This section collects shear modulus, density and mean nearest-neighbour distance for 9 crystals that contain aluminium. The values are results of optB88-vdW calculations carried out with SIESTA 5.4.2.

```
crystal     structure  shear modulus (GPa)  density (g/cm³)  mean nearest-neighbour distance (Å)
AlIO             Pmmn                   30            4.702                                2.184
Al3BiSb2        I-4m2                   27            4.666                                2.731
Al3InN4         P-43m                   96            4.377                                1.958
Al3Co      Cu3Au type                   55            4.210                                2.692
InAlN2          P-4m2                   74            5.313                                1.999
AlClO            Pmmn                   38            2.866                                2.031
Al2SeS            R3m                   18            2.845                                2.423
AlSb      zinc blende                   29            4.029                                2.710
AlF3             R-3c                   66            3.320                                1.832
```

The mean nearest-neighbour distance and the shear modulus tend to move in opposite directions: a larger mean nearest-neighbour distance usually comes with a lower shear modulus. Against this trend, Al3Co has a larger mean nearest-neighbour distance than AlIO (2.692 Å versus 2.184 Å), and still the shear modulus of Al3Co is higher: 55 GPa against 30 GPa. A similar mean nearest-neighbour distance does not imply a similar shear modulus here. For InAlN2 the mean nearest-neighbour distance is 1.999 Å and the shear modulus 74 GPa, for AlClO the mean nearest-neighbour distance is 2.031 Å and the shear modulus 38 GPa. The highest shear modulus in the table belongs to Al3InN4, at 96 GPa, and the lowest to Al2SeS, at 18 GPa.